# The minimum direct gaps of crystals that contain oxygen as calculated

The table below lists the minimum direct gaps of 15 crystals that contain oxygen, as I calculated them with LAK in VASP 6.6.1. All calculations start from structures that I relaxed earlier with r2SCAN. Unlike the other columns, the mean atomic mass comes from the formula, not from the calculations.

\begin{tabular}{lrrr}
\hline
crystal & structure & minimum direct gap (eV) & mean atomic mass (u) \\
\hline
ScAlBi2O6 & P4/mmm & 1.8 & 58.59 \\
La4NiO8 & Cmmm & 1.1 & 57.10 \\
Sr2TaInO6 & I4/m & 5.1 & 56.70 \\
MgRh2O4 & spinel & 1.8 & 42.02 \\
Li2TaNbO6 & Pmm2 & 3.2 & 38.37 \\
NbGaO4 & P2\_1/c & 2.8 & 37.77 \\
NaLaTi2O6 & Fm-3m & 2.4 & 35.36 \\
CuScO2 & R-3m & 2.6 & 35.12 \\
Li3In2CoO6 & C2/m & 2.7 & 33.78 \\
MgGe2O5 & P-1 & 3.8 & 31.20 \\
SiGeO4 & P2\_1/c & 3.3 & 27.45 \\
Si3GeO8 & P-4m2 & 5.3 & 23.74 \\
Mg3Ti2O7 & Cmc2\_1 & 3.5 & 23.39 \\
Al2O3 & C2/m & 6.2 & 20.39 \\
MgO & R-3m & 5.2 & 20.15 \\
\hline
\end{tabular}

Of the crystals listed, Al2O3 has the largest minimum direct gap (6.2 eV) and La4NiO8 the smallest minimum direct gap (1.1 eV). Where the minimum direct gap is larger, the mean atomic mass tends to be lower. The tendency does not hold for Sr2TaInO6 and Li3In2CoO6. The minimum direct gap of Sr2TaInO6 is larger (5.1 eV against 2.7 eV), but its mean atomic mass (56.70 u) is higher than that of Li3In2CoO6 (33.78 u).